**Calculated surface energy, mean nearest-neighbour distance, electron affinity and band gap of films with (100) faces**

The table below lists the surface energy, mean nearest-neighbour distance, electron affinity and band gap of 8 films with (100) faces, as calculated with PBEsol in the unnamed code.

```
crystal         crystal structure    film  surface energy (J/m²)  mean nearest-neighbour distance (Å)  electron affinity (eV)  band gap (eV)
Sr2ZrHfO6(100)               I4/m  11.5 Å                   1.23                                 2.11                    2.12          3.902
SrCl2(100)                   Pnnm   9.9 Å                   0.26                                 2.82                    2.42          5.057
SrAlGaS4(100)              P4/nbm  11.0 Å                   0.29                                 2.38                    3.67          2.715
GaInSb2(100)               Pmn2_1   8.9 Å                   0.47                                 2.69                    3.97          0.628
SiGeO4(100)                  P2_1   4.3 Å                   0.47                                 1.65                    4.02          4.283
In2CuAgS4(100)                I-4  14.0 Å                   0.81                                 2.33                    4.29          0.830
NbGaO4(100)                 I-4m2   5.7 Å                   0.81                                 1.89                    4.57          1.959
AlIn2BN4(100)                 I-4  11.4 Å                   2.40                                 1.71                    4.71          0.372
```

- The largest band gap in the table belongs to SrCl2(100), at 5.057 eV, and the smallest to AlIn2BN4(100), at 0.372 eV.
- There is a tendency for electron affinity and band gap to run in opposite directions: a larger electron affinity generally comes with a smaller band gap.
- An exception is SiGeO4(100): its electron affinity is larger than that of SrAlGaS4(100) (4.02 eV against 3.67 eV), yet its band gap is larger (4.283 eV against 2.715 eV).
- The 3 crystals that contain indium have a mean band gap of 0.610 eV, the others one of 3.583 eV.
- Although GaInSb2(100) and SiGeO4(100) are almost alike in electron affinity (3.97 eV against 4.02 eV), they are clearly apart in band gap, with 0.628 eV and 4.283 eV.